### Computed density of states near the Fermi level and work function for sheets that contain tellurium

We calculated the density of states near the Fermi level and work function of 11 sheets that contain tellurium with PBE in CP2K 2026.2. The table collects the results. The structures had been relaxed with PBE+D3(BJ) before these calculations.

| crystal | form | DOS within 0.2 eV of the Fermi level (states/eV per atom) | work function (eV) |
|---|---|---|---|
| IrTe2 | single layer | 0.91 | 4.745 |
| NbCoTe2 | 2 layers | 0.79 | 4.380 |
| TaTe2 | 5 layers | 0.78 | 4.376 |
| HfTaTe2S2 | 2 layers | 0.51 | 4.656 |
| TaVTe4 | single layer | 0.48 | 4.395 |
| Ti4Te6SeS | single layer | 0.43 | 4.867 |
| NbWTe4 | 2 layers | 0.39 | 4.628 |
| WMoTe4 | 3 layers | 0.24 | 4.296 |
| W3MoTe7Se | 2 layers | 0.24 | 4.337 |
| ZrHfTe2Se2 | single layer | 0.20 | 4.853 |
| ZrHf2Te3Se3 | 2 layers | 0.18 | 4.976 |

Across the table, the density of states near the Fermi level gives no clear indication of the work function. The density of states near the Fermi level ranges from 0.18 states/eV per atom for ZrHf2Te3Se3 to 0.91 states/eV per atom for IrTe2. For the 4 crystals that contain selenium, the mean density of states near the Fermi level is 0.26 states/eV per atom, compared with 0.59 states/eV per atom for the rest.